The following table gathers 8 films that contain sulfur, together with their minimum direct gap, electron affinity and ionisation energy as calculated at the HSE06 level in VASP 6.6.1. All calculations start from structures that were relaxed with LDA in a previous step.

```
crystal         crystal structure    film  minimum direct gap (eV)  electron affinity (eV)  ionisation energy (eV)
PbS(001)                rock salt  14.6 Å                      1.1                   3.271                     4.4
GeS2(10-11)                P3_221   8.0 Å                      1.6                   5.285                     6.9
Mg4Se3S(11-20)                R3m  10.3 Å                      3.9                   2.960                     6.8
NaLuS2(11-20)                R-3m   5.7 Å                      2.8                   2.341                     5.2
CdHgSeS(11-20)               P3m1   4.2 Å                      2.8                   3.473                     6.2
Pb5SeS4(100)               I4/mmm   8.3 Å                      1.7                   3.207                     4.8
KMo3S3(0001)               P6_3/m   4.4 Å                      0.8                   3.688                     4.5
Ga2S3(100)                   Imm2   7.3 Å                      3.5                   3.657                     7.1
```

Crystals with a higher ionisation energy tend to have a larger minimum direct gap as well. Contrary to this tendency, GeS2(10-11) has a higher ionisation energy than NaLuS2(11-20) (6.9 eV against 5.2 eV), while its minimum direct gap is smaller (1.6 eV against 2.8 eV). GeS2(10-11) and Mg4Se3S(11-20) have nearly equal ionisation energies, 6.9 eV and 6.8 eV, yet quite different minimum direct gaps, 1.6 eV and 3.9 eV.